**Surface energy and mean nearest-neighbour distance across a set of films that contain zinc**

In SevenNet, with SevenNet-l3i5, the surface energy and mean nearest-neighbour distance were calculated for 10 films that contain zinc, and the table reports the results.

| crystal | crystal structure | film | surface energy (J/m²) | mean nearest-neighbour distance (Å) |
|---|---|---|---|---|
| ZnHgSe2(11-20) | P3m1 | 6.2 Å | 0.2 | 2.50 |
| ZnHg2Se2S(010) | Cm | 8.5 Å | 0.2 | 2.45 |
| Zn2TeSe(11-20) | R3m | 8.4 Å | 0.2 | 2.49 |
| KZn2Ga2(100) | P4/nmm | 6.7 Å | 0.3 | 2.76 |
| ZnCoTe2(10-10) | P-3m1 | 3.6 Å | 0.4 | 2.67 |
| BaZnSO(100) | Cmcm | 5.9 Å | 0.6 | 2.25 |
| Mg2ZnO3(010) | Immm | 8.6 Å | 0.7 | 2.12 |
| MgZn2O3(010) | Imm2 | 14.7 Å | 0.9 | 1.97 |
| Mg3ZnO4(010) | C2/m | 7.6 Å | 1.9 | 2.05 |
| Mg3Zn2O5(100) | C2/m | 4.4 Å | 2.2 | 1.90 |

Taken over the whole table, a smaller mean nearest-neighbour distance is mostly found together with a higher surface energy. Compare ZnCoTe2(10-10) and ZnHg2Se2S(010). Although the surface energy of ZnCoTe2(10-10) is higher (0.4 J/m² against 0.2 J/m²), its mean nearest-neighbour distance (2.67 Å) is larger than the 2.45 Å of ZnHg2Se2S(010). Averaged over the 4 crystals that contain magnesium, the surface energy comes to 1.4 J/m². For the others the mean is 0.3 J/m².